Calculated values of the change in volume per atom, distance to the site's neighbours and density of states near the Fermi level are reported here for 15 point defects in crystals that contain platinum. All calculations used rev-vdW-DF2 as implemented in VASP.

| crystal | crystal structure | defect | change in volume (%) | mean distance to neighbours (Å) | DOS within 0.4 eV of the Fermi level (states/eV per atom) |
|---|---|---|---|---|---|
| TiPtTe2Se2 | P-3m1 | Bi-doped, cell of 24 atoms | 5.0 | 2.970 | 0.63 |
| PtSe2 | CdI2 type | Nb-doped, cell of 27 atoms | 2.2 | 2.615 | 0.32 |
| HfPtTe2S2 | Pm | Cl-doped, cell of 24 atoms | 2.2 | 2.818 | 0.28 |
| Pt5Se7S3 | P3m1 | 14.3% Br | 1.7 | 2.749 | 0.33 |
| Pt3TeSe4S | Cm | Br-doped, cell of 27 atoms | 1.2 | 2.705 | 0.34 |
| PtTeSe | P-3m1 | 12.5% Bi | 0.7 | 2.750 | 0.34 |
| PtGeSb2Te5 | P3m1 | 12.5% Sn | 0.5 | 3.146 | 0.50 |
| Pt3TeSe5 | P3m1 | Ga-doped, cell of 36 atoms | 0.4 | 2.628 | 0.27 |
| HfPtSe4 | P-3m1 | 6.25% Sb | 0.0 | 2.646 | 0.31 |
| PtTe | R-3m | 7.14% P, +1% biaxial strain in the (0001) plane | −0.7 | 2.317 | 0.48 |
| Pt2Se3S | Pm | Rh-doped, cell of 24 atoms | −1.1 | 2.462 | 0.22 |
| PdPtTe2 | R3m | 7.14% As | −1.2 | 2.463 | 0.49 |
| PtSeS | P3m1 | 25% P | −1.7 | 2.399 | 0.26 |
| Pt5Se3S7 | P3m1 | 20% Fe | −2.1 | 2.378 | 0.35 |
| PtMoTeSe3 | P3m1 | As-doped, cell of 24 atoms | −3.3 | 2.577 | 0.50 |

Crystals with a larger distance to the site's neighbours tend to have a larger change in volume per atom as well. As-doped PtMoTeSe3 and PtTe with 7.14% P run against this tendency. The distance to the site's neighbours of As-doped PtMoTeSe3 is larger (2.577 Å against 2.317 Å), yet its change in volume per atom is smaller (−3.3 % against −0.7 %). Among the crystals listed, PtGeSb2Te5 with 12.5% Sn has the largest distance to the site's neighbours (3.146 Å) and PtTe with 7.14% P the smallest (2.317 Å).